The density, mean nearest-neighbour distance and net spin moment per atom of crystals of three elements from calculation

The 8 crystals of three elements in the table were treated with LDA in VASP 6.6.1, and their density, mean nearest-neighbour distance and net spin moment per atom are given as calculated.

```
crystal,structure,density (g/cm³),mean nearest-neighbour distance (Å),net moment per atom (μB)
MnAl2Ni,P4/mmm,5.9,2.4697,0.47
Fe3Ni4Pt,I4/mmm,11.3,2.4584,1.31
CsCeO2,P4/mmm,6.0,2.4191,0.06
Co2PdSi3,P4mm,7.2,2.3088,0.01
NbVO4,Pmn2_1,5.5,1.9270,0.25
LiFeF3,Cmc2_1,4.1,1.9137,0.00
FeHSe2,Pnnm,6.7,1.8608,0.17
Fe2SiO4,Fmm2,4.5,1.7303,0.00
```

Among these crystals, the mean nearest-neighbour distance is largest for MnAl2Ni (2.4697 Å) and smallest for Fe2SiO4 (1.7303 Å). Ordered by mean nearest-neighbour distance, the crystals fall roughly into the same order of net spin moment per atom. Compared with NbVO4, CsCeO2 has a larger mean nearest-neighbour distance (2.4191 Å against 1.9270 Å) but a smaller net spin moment per atom (0.06 μB against 0.25 μB), contrary to the trend. The mean nearest-neighbour distance is 2.4697 Å for MnAl2Ni and 2.4584 Å for Fe3Ni4Pt, nearly equal, whereas the net spin moment per atom is clearly different at 0.47 μB and 1.31 μB respectively.